For 9 crystals that contain indium, PBEsol calculations in the unnamed plane-wave code yield the bulk modulus and elastic constant C11 shown in the table.

```json
[
  {"crystal": "MgGaInTe4 (I-4)", "bulk modulus (GPa)": 27.7, "C11 (GPa)": 40},
  {"crystal": "MnInAsSe (R3m)", "bulk modulus (GPa)": 53.5, "C11 (GPa)": 89},
  {"crystal": "MgGaInO4 (R3m)", "bulk modulus (GPa)": 159.2, "C11 (GPa)": 242},
  {"crystal": "GaInBiAs (R3m)", "bulk modulus (GPa)": 47.6, "C11 (GPa)": 81},
  {"crystal": "ZnIn2Ni (P-3m1)", "bulk modulus (GPa)": 77.2, "C11 (GPa)": 107},
  {"crystal": "In2CuAsSe2 (I-4m2)", "bulk modulus (GPa)": 60.1, "C11 (GPa)": 100},
  {"crystal": "KIn2TlC2 (P-6m2)", "bulk modulus (GPa)": 51.7, "C11 (GPa)": 129},
  {"crystal": "AlGaInN3 (P3m1)", "bulk modulus (GPa)": 169.0, "C11 (GPa)": 296},
  {"crystal": "In3Te4 (Fd-3m)", "bulk modulus (GPa)": 41.9, "C11 (GPa)": 44}
]
```

The bulk modulus ranges from 27.7 GPa for MgGaInTe4 up to 169.0 GPa for AlGaInN3. In general, where the bulk modulus is higher, the elastic constant C11 is higher too. Compare In2CuAsSe2 and KIn2TlC2. The bulk modulus of In2CuAsSe2 is higher, 60.1 GPa against 51.7 GPa, yet its elastic constant C11 of 100 GPa is lower than the 129 GPa of KIn2TlC2. For the 4 crystals that contain gallium, the bulk modulus averages 100.9 GPa. The rest average 56.9 GPa.